# Crystals of space group Pm-3m that contain bromine: calculated Debye temperature, density and bulk modulus

The table lists the Debye temperature, density and bulk modulus of 9 crystals of space group Pm-3m that contain bromine, which we calculate with PBEsol in VASP.

| crystal | elastic Debye temperature (K) | density (g/cm³) | bulk modulus (GPa) |
|---|---|---|---|
| K4H3Br | 252 | 1.8 | 15.0 |
| Rb3AgBr4 | 141 | 4.0 | 18.2 |
| K3AgBr4 | 167 | 3.6 | 20.6 |
| K3NaBr4 | 179 | 2.9 | 16.6 |
| KAg3Br4 | 158 | 5.6 | 38.6 |
| Ag4I3Br | 156 | 7.2 | 48.4 |
| Na3LiBr4 | 227 | 3.3 | 23.1 |
| Na4Br3Cl | 233 | 3.1 | 22.7 |
| Li4BrCl3 | 375 | 2.6 | 33.5 |

Crystals with a higher density mostly have a lower Debye temperature. KAg3Br4 and Rb3AgBr4 go against this tendency. The density of KAg3Br4 is higher (5.6 g/cm³ against 4.0 g/cm³), yet its Debye temperature is higher (158 K against 141 K). For the remaining crystals the mean Debye temperature is 253 K, while for the 4 that contain silver it is 156 K.